### Computed density of states near the Fermi level, degree of spin polarisation near the Fermi level and net spin moment per atom for crystals that contain copper

This memo covers 12 crystals that contain copper. Their density of states near the Fermi level, degree of spin polarisation near the Fermi level and net spin moment per atom come from LDA calculations run in CP2K 2026.2 and are given in the table that follows. Keep in mind that the geometries come from an earlier relaxation with PBEsol. The mean atomic mass is listed for reference only. It is taken from the formula and was not calculated.

| crystal | mean atomic mass (u) | DOS within 0.2 eV of the Fermi level (states/eV per atom) | degree of spin polarisation (%) | net moment per atom (μB) |
|---|---|---|---|---|
| Mn2CuSn (Ama2) | 73 | 0.757 | 16.51 | 1.2 |
| Mn2Cu2SbAs (P4mm) | 72 | 0.584 | 40.14 | 1.2 |
| Mn3Cu5Ag2 (P4/mmm) | 70 | 0.568 | 49.49 | 1.1 |
| FeCuSe2 (R-3m) | 69 | 0.654 | 23.00 | 0.7 |
| MnAlCdCu (P4mm) | 64 | 0.409 | 7.53 | 0.7 |
| Cr2Cu2AsP (P4mm) | 56 | 0.474 | 2.47 | 0.0 |
| ScVCu2 (P4/mmm) | 56 | 1.045 | 13.55 | 0.4 |
| MnCu3N (P4/mmm) | 52 | 0.396 | 55.18 | 0.6 |
| KMnCu3S4 (P-43m) | 46 | 0.553 | 100.00 | 0.3 |
| FeCuSi2 (Pmn2_1) | 44 | 0.297 | 27.85 | 0.2 |
| KVCuN2 (P-4m2) | 36 | 0.468 | 2.77 | 0.1 |
| Na2CuO2 (P-3m1) | 28 | 0.386 | 99.99 | 0.2 |

Splitting the table by whether the crystals contain manganese gives a mean net spin moment per atom of 0.8 μB for those 6 crystals and 0.3 μB for the rest. The table shows a positive tendency between mean atomic mass and net spin moment per atom. A higher mean atomic mass mostly comes with a larger net spin moment per atom. A counterexample: Cr2Cu2AsP (mean atomic mass 56 u, net spin moment per atom 0.0 μB) and KMnCu3S4 (mean atomic mass 46 u, net spin moment per atom 0.3 μB). The mean atomic mass of Cr2Cu2AsP is higher, yet its net spin moment per atom is smaller.